Computed density, lattice parameter c, band gap and volume per atom of crystals with the wurtzite structure

We run PBE+SOC calculations in SIESTA on 7 crystals with the wurtzite structure and collect their density, lattice parameter c, band gap and volume per atom in the table below.

| crystal | density (g/cm³) | c (Å) | band gap (eV) | volume per atom (Å³) |
|---|---|---|---|---|
| CdO | 6.3 | 5.78 | 0.000 | 16.95 |
| CdTe | 5.6 | 7.60 | 0.489 | 35.86 |
| ZnO | 5.5 | 5.26 | 0.954 | 12.30 |
| ZnTe | 5.5 | 7.11 | 1.109 | 29.38 |
| GaP | 3.9 | 6.44 | 1.278 | 21.24 |
| BeTe | 5.0 | 6.56 | 2.514 | 22.52 |
| LiI | 3.2 | 7.49 | 4.169 | 34.54 |

- Density and band gap tend to pull in opposite directions here: a higher density usually comes with a smaller band gap.
- Take BeTe and GaP. The density of BeTe is higher, 5.0 g/cm³ against 3.9 g/cm³, but its band gap, 2.514 eV, is larger than that of GaP, 1.278 eV.
- If we scan the band gap column, LiI comes out on top and CdO ends up at the bottom.